Listed below are the work function and maximum atomic spin moment of 15 films that contain nickel. All values were calculated with r2SCAN using the unnamed plane-wave code. The calculations were based on structures previously relaxed with PBEsol.

```json
[
  {"crystal": "Ni5Pd3Pt2(110)", "crystal structure": "–", "film": "9 Å, Pt at the surface", "work function (eV)": 5.31, "max. spin moment of an atom (μB)": 1.1},
  {"crystal": "Fe2Ni3Pt3(111)", "crystal structure": "–", "film": "8 Å, Pt at the surface", "work function (eV)": 5.28, "max. spin moment of an atom (μB)": 3.2},
  {"crystal": "Fe2Co3NiIr(100)", "crystal structure": "–", "film": "10 Å, Ir at the surface", "work function (eV)": 5.21, "max. spin moment of an atom (μB)": 3.0},
  {"crystal": "FeNi3(111)", "crystal structure": "Cu3Au type", "film": "4.0 Å", "work function (eV)": 5.03, "max. spin moment of an atom (μB)": 3.2},
  {"crystal": "Fe5Co4Ni(110)", "crystal structure": "P4/mmm", "film": "5.9 Å", "work function (eV)": 4.97, "max. spin moment of an atom (μB)": 3.2},
  {"crystal": "CoNiPd2(110)", "crystal structure": "Pmm2", "film": "6.4 Å", "work function (eV)": 4.94, "max. spin moment of an atom (μB)": 2.2},
  {"crystal": "FeNi(100)", "crystal structure": "C2/m", "film": "8.1 Å", "work function (eV)": 4.92, "max. spin moment of an atom (μB)": 3.0},
  {"crystal": "MnCoNiPt(110)", "crystal structure": "–", "film": "8 Å, Mn at the surface", "work function (eV)": 4.76, "max. spin moment of an atom (μB)": 3.9},
  {"crystal": "MnNi2Sn(110)", "crystal structure": "Heusler", "film": "6.3 Å", "work function (eV)": 4.56, "max. spin moment of an atom (μB)": 4.0},
  {"crystal": "FeCo2Ni2(100)", "crystal structure": "–", "film": "11 Å, Co at the surface", "work function (eV)": 4.56, "max. spin moment of an atom (μB)": 2.9},
  {"crystal": "CoNiPd(11-20)", "crystal structure": "P3m1", "film": "3.9 Å", "work function (eV)": 4.46, "max. spin moment of an atom (μB)": 2.2},
  {"crystal": "CoNiCu(100)", "crystal structure": "I4mm", "film": "6.2 Å", "work function (eV)": 4.39, "max. spin moment of an atom (μB)": 2.1},
  {"crystal": "MnCrNiPd(110)", "crystal structure": "–", "film": "8 Å, Cr at the surface", "work function (eV)": 4.37, "max. spin moment of an atom (μB)": 3.7},
  {"crystal": "FeNiCu(11-20)", "crystal structure": "P3m1", "film": "6.2 Å", "work function (eV)": 4.23, "max. spin moment of an atom (μB)": 3.1},
  {"crystal": "Na2LiNi3O6(001)", "crystal structure": "P-1", "film": "18.6 Å", "work function (eV)": 3.55, "max. spin moment of an atom (μB)": 0.9}
]
```

Among the crystals listed, the maximum atomic spin moment is largest for MnNi2Sn(110) at 4.0 μB and smallest for Na2LiNi3O6(001) at 0.9 μB. The work function and the maximum atomic spin moment do not appear to be related in any clear way here. A similar work function does not imply a similar maximum atomic spin moment: CoNiCu(100) and MnCrNiPd(110) have 4.39 eV and 4.37 eV but 2.1 μB and 3.7 μB. A mean maximum atomic spin moment of 3.9 μB is found for the 3 crystals that contain manganese, compared with 2.5 μB for the rest.